Calculated band gaps of crystals of space group P-3m1 that contain oxygen

Listed below are the band gaps of 11 crystals of space group P-3m1 that contain oxygen, as calculated using LDA and the Quantum ESPRESSO code. Structural relaxation had been carried out beforehand using r2SCAN. The mean atomic mass was obtained from the formula and not from the calculations.

\begin{tabular}{lrr}
\hline
crystal & band gap (eV) & mean atomic mass (u) \\
\hline
Y2O3 & 4.069 & 45.2 \\
HfSiO4 & 3.794 & 45.1 \\
BaSr2Hf3O9 & 3.604 & 66.1 \\
Zr2HfO6 & 3.324 & 50.8 \\
TiSiO4 & 3.232 & 23.3 \\
BaSr2Zr3O9 & 3.183 & 48.7 \\
Zr2TiO6 & 1.884 & 36.3 \\
BaSr2Ti3O9 & 1.765 & 40.0 \\
Zr2NbO6 & 0.000 & 41.3 \\
ScTlCu2O4 & 0.000 & 55.1 \\
BaSr2Nb3O9 & 0.000 & 49.0 \\
\hline
\end{tabular}

- Along the series BaSr2Ti3O9 1.765 eV, BaSr2Zr3O9 3.183 eV, BaSr2Hf3O9 3.604 eV, in which a single element is replaced by its heavier congener, the band gap rises monotonically.
- A comparison of the band gap with the mean atomic mass reveals no clear trend for the crystals listed.
- Averaged over the 3 crystals that contain hafnium, the band gap is 3.574 eV, and over the others 1.767 eV.

The band gaps reported here were calculated with LDA, which usually yields values smaller than those measured.